Computed density and volume per atom for selected crystals of space group P6_3/mmc

We calculated the density and volume per atom for 13 crystals of space group P6_3/mmc with PBE in VASP. The results are given in the table. Unlike the other columns, the mean atomic mass was not calculated but taken from the chemical formula.

```
crystal    density (g/cm³)  mean atomic mass (u)  volume per atom (Å³)
EuAgAs                7.78                111.58                23.810
CdAg2                 9.04                109.38                20.093
TaCr2                11.36                 94.98                13.882
YCdGe                 6.72                 91.32                22.559
Ti2Sn                 6.46                 71.48                18.383
V3Sn                  7.21                 67.88                15.638
YMgGe                 4.72                 61.95                21.812
GaInCd2O5             6.38                 54.37                14.148
Ti3AlGe2              4.84                 52.64                18.069
MgAgN                 5.52                 48.73                14.663
InSi2N                5.07                 46.25                15.150
Ti3GeC2               5.37                 40.04                12.392
NaLiS2                1.99                 23.51                19.599
```

On the whole, the mean atomic mass was higher where the density was higher. This did not hold for MgAgN and YMgGe. Although the density was higher for MgAgN (5.52 g/cm³) than for YMgGe (4.72 g/cm³), the mean atomic mass of MgAgN (48.73 u) was lower than that of YMgGe (61.95 u). The heavier atoms of YMgGe would have raised its density, yet it was less dense than MgAgN. This was because each atom of YMgGe occupied more space, 21.812 Å³ against 14.663 Å³. Mean atomic mass divided by volume per atom gives the density, so the volume difference decided it. Reading down the column, we found the highest density for TaCr2 (11.36 g/cm³) and the lowest density for NaLiS2 (1.99 g/cm³).